## Data brief on films with (111) faces: mean nearest-neighbour distance and surface energy

Below are the mean nearest-neighbour distance and surface energy of 10 films with (111) faces, each calculated with CHGNet 0.3.0 using the chgnet package.

| crystal | crystal structure | film | mean nearest-neighbour distance (Å) | surface energy (J/m²) |
|---|---|---|---|---|
| Co(111) | fcc | 22.0 Å | 2.4530 | 1.340 |
| Ni3Pd(111) | Cu3Au type | 6.3 Å | 2.5177 | 1.441 |
| K2S(111) | antifluorite | 17.2 Å | 3.2375 | 0.099 |
| VPt3(111) | Cu3Au type | 6.7 Å | 2.6941 | 0.883 |
| Ir(111) | fcc | 8.8 Å | 2.6804 | 1.639 |
| Ni3Sn(111) | Cu3Au type | 6.4 Å | 2.5479 | 1.071 |
| YSn3(111) | Cu3Au type | 8.0 Å | 3.2440 | 0.354 |
| ScPt3(111) | Cu3Au type | 9.2 Å | 2.7773 | 0.951 |
| Ni(111) | fcc | 8.0 Å | 2.4627 | 1.725 |
| Pd3Sn(111) | Cu3Au type | 13.8 Å | 2.8056 | 0.635 |

YSn3(111) has the largest mean nearest-neighbour distance here (3.2440 Å), while Co(111) has the smallest (2.4530 Å). As a rule, the surface energy is lower where the mean nearest-neighbour distance is larger, with some exceptions. Compare Ir(111) with Co(111): Ir(111) has the larger mean nearest-neighbour distance (2.6804 Å versus 2.4530 Å), but a surface energy (1.639 J/m²) that is higher than that of Co(111) (1.340 J/m²).